We computed the volume per atom and density of states near the Fermi level of 15 crystals of space group P2/m that contain silver with PBEsol in VASP. The values are listed below.

```json
[
  {"crystal": "Cd2FeAgO4", "volume per atom (Å³)": 12.398, "DOS within 0.2 eV of the Fermi level (states/eV per atom)": 0.31},
  {"crystal": "Al3Ni2Ag", "volume per atom (Å³)": 13.294, "DOS within 0.2 eV of the Fermi level (states/eV per atom)": 0.31},
  {"crystal": "Co2CuAg3", "volume per atom (Å³)": 13.890, "DOS within 0.2 eV of the Fermi level (states/eV per atom)": 0.92},
  {"crystal": "Co2Ag3Ru", "volume per atom (Å³)": 14.160, "DOS within 0.2 eV of the Fermi level (states/eV per atom)": 1.08},
  {"crystal": "Al3Cu2Ag", "volume per atom (Å³)": 14.216, "DOS within 0.2 eV of the Fermi level (states/eV per atom)": 0.31},
  {"crystal": "Al2CuAg", "volume per atom (Å³)": 14.787, "DOS within 0.2 eV of the Fermi level (states/eV per atom)": 0.32},
  {"crystal": "AgAuPt2", "volume per atom (Å³)": 15.743, "DOS within 0.2 eV of the Fermi level (states/eV per atom)": 0.49},
  {"crystal": "LiAg2", "volume per atom (Å³)": 15.835, "DOS within 0.2 eV of the Fermi level (states/eV per atom)": 0.27},
  {"crystal": "Al3CuAg", "volume per atom (Å³)": 16.086, "DOS within 0.2 eV of the Fermi level (states/eV per atom)": 0.27},
  {"crystal": "Nb3Ag", "volume per atom (Å³)": 17.218, "DOS within 0.2 eV of the Fermi level (states/eV per atom)": 0.74},
  {"crystal": "AgAu3Sb", "volume per atom (Å³)": 20.201, "DOS within 0.2 eV of the Fermi level (states/eV per atom)": 0.35},
  {"crystal": "NiAgAu2Sn4", "volume per atom (Å³)": 20.842, "DOS within 0.2 eV of the Fermi level (states/eV per atom)": 0.37},
  {"crystal": "Ag3RhSn4", "volume per atom (Å³)": 21.370, "DOS within 0.2 eV of the Fermi level (states/eV per atom)": 0.43},
  {"crystal": "CuAgAu2Sn4", "volume per atom (Å³)": 21.436, "DOS within 0.2 eV of the Fermi level (states/eV per atom)": 0.33},
  {"crystal": "Ag3AuSn4", "volume per atom (Å³)": 22.474, "DOS within 0.2 eV of the Fermi level (states/eV per atom)": 0.36}
]
```

No clear trend links the volume per atom to the density of states near the Fermi level in this table.